## Crystals that contain gallium: bulk modulus and elastic constant C44

This table gives calculated values of the bulk modulus and elastic constant C44 for 12 crystals that contain gallium, with every calculation done in VASP 6.6.1 at the PBE level.

| crystal | structure | bulk modulus (GPa) | C44 (GPa) |
|---|---|---|---|
| GaIn3Br3 | Pm-3m | 23 | 2 |
| Ga4SbAsP2 | P-42m | 63 | 50 |
| Ga5As2P3 | R3m | 70 | 41 |
| AlGa2InO6 | P-3m1 | 180 | 94 |
| Ga2CdS4 | I-4 | 37 | 31 |
| AlGaIn2As4 | P-4m2 | 55 | 40 |
| AlGa3P4 | P-4m2 | 78 | 63 |
| GaInSbAs | R3m | 46 | 23 |
| LuGaIn2O6 | P-6m2 | 152 | 63 |
| GaCuPCl | R3m | 54 | 20 |
| AlGa2N3 | P-3m1 | 224 | 129 |
| MnGaFePt | F-43m | 178 | 108 |

Of all the crystals in the table, AlGa2N3 has the highest elastic constant C44 at 129 GPa, while GaIn3Br3 has the lowest elastic constant C44 at 2 GPa. Crystals with a higher elastic constant C44 tend to have a higher bulk modulus as well, although this is a general tendency and not a strict rule. Not all crystals fit this pattern, as the case of Ga2CdS4 and GaCuPCl shows: the elastic constant C44 of Ga2CdS4 is higher (31 GPa against 20 GPa), while its bulk modulus is lower (37 GPa against 54 GPa). The 4 crystals that contain aluminium have a mean elastic constant C44 of 82 GPa, compared with 42 GPa for the rest.